Crystals of space group P3m1, product of resistivity and mean free path and net spin moment per atom

For 8 crystals of space group P3m1 I computed the product of resistivity and mean free path and net spin moment per atom using PBEsol as implemented in VASP. The values are collected below.

| crystal | resistivity × mean free path (×10⁻¹⁶ Ω m²) | net moment per atom (μB) |
|---|---|---|
| Fe2CoPd | 8.1 | 1.8 |
| FeCo2Ni | 6.9 | 1.5 |
| Co2NiIr | 6.8 | 1.0 |
| Co2RhIr | 6.3 | 0.8 |
| InCoAu2 | 13.2 | 0.4 |
| HfCrC | 11.4 | 0.2 |
| NiIr | 6.1 | 0.1 |
| Al3CoNiIr | 10.7 | 0.0 |

InCoAu2 has the largest product of resistivity and mean free path in the table, 13.2 ×10⁻¹⁶ Ω m², and NiIr the smallest, 6.1 ×10⁻¹⁶ Ω m². Knowing the net spin moment per atom of a crystal in this table tells me little about its product of resistivity and mean free path. For the 4 entries that contain iridium, the mean product of resistivity and mean free path comes to 7.5 ×10⁻¹⁶ Ω m², compared with 9.9 ×10⁻¹⁶ Ω m² for all others.